### A table of band gaps for crystals that contain rubidium

We calculated the band gaps of 14 crystals that contain rubidium with PBE. The calculations used FLEUR. The table gives the results. The structures come from an earlier relaxation with PBEsol. Unlike the other columns, the mean atomic mass needs no calculation. The formula gives it.

| crystal | structure | band gap (eV) | mean atomic mass (u) |
|---|---|---|---|
| Rb2MgZnH6 | Fm-3m | 0.327 | 26.7 |
| Rb2KCrF6 | Fm-3m | 2.591 | 37.6 |
| RbLi4La | P6/mmm | 0.000 | 42.0 |
| RbLiBrCl | R3m | 4.444 | 51.9 |
| RbMgHBr2 | Pmmm | 4.106 | 54.1 |
| RbSn2PCl6 | P4/mmm | 0.000 | 56.7 |
| CsRbCl2 | P4/mmm | 5.099 | 72.3 |
| CsRbCl2 | P-3m1 | 5.022 | 72.3 |
| RbLaHf2S6 | P4/mmm | 0.441 | 77.4 |
| Rb2TlBiCl6 | Fm-3m | 1.829 | 79.7 |
| RbBr | CsCl type | 4.215 | 82.7 |
| Rb3Sb | Fm-3m | 0.609 | 94.5 |
| Rb3Au3Sb2 | R-3m | 1.085 | 136.4 |
| RbBiTe2 | P6_3/mmc | 1.073 | 137.4 |

The 3 crystals that contain bromine have a mean band gap of 4.255 eV. The others have a mean of 1.643 eV. We find no clear link between band gap and mean atomic mass in these crystals.

Measured band gaps are usually larger than those calculated with PBE.